Crystals of space group R-3c: elastic constant C12, Debye temperature and Poisson's ratio

The table lists elastic constant C12, Debye temperature and Poisson's ratio for 10 crystals of space group R-3c, calculated with PBEsol in GPAW.

| crystal | C12 (GPa) | elastic Debye temperature (K) | Poisson's ratio |
|---|---|---|---|
| AlBO3 | 147 | 1040.29 | 0.23 |
| ZnSiO3 | 134 | 470.35 | 0.35 |
| LuBO3 | 129 | 460.36 | 0.32 |
| ZrHgS3 | 85 | 255.90 | 0.36 |
| LuBSe3 | 55 | 235.58 | 0.32 |
| CdCS3 | 53 | 279.42 | 0.35 |
| NbAl5 | 52 | 613.33 | 0.19 |
| InF3 | −10 | 271.84 | 0.08 |
| GaF3 | −13 | 451.40 | 0.11 |
| AlF3 | −42 | 635.66 | −0.02 |

Poisson's ratio tends to be higher where elastic constant C12 is higher. Compare AlBO3 and CdCS3. AlBO3 has a higher elastic constant C12 (147 GPa vs 53 GPa), but its Poisson's ratio is lower: 0.23 vs 0.35.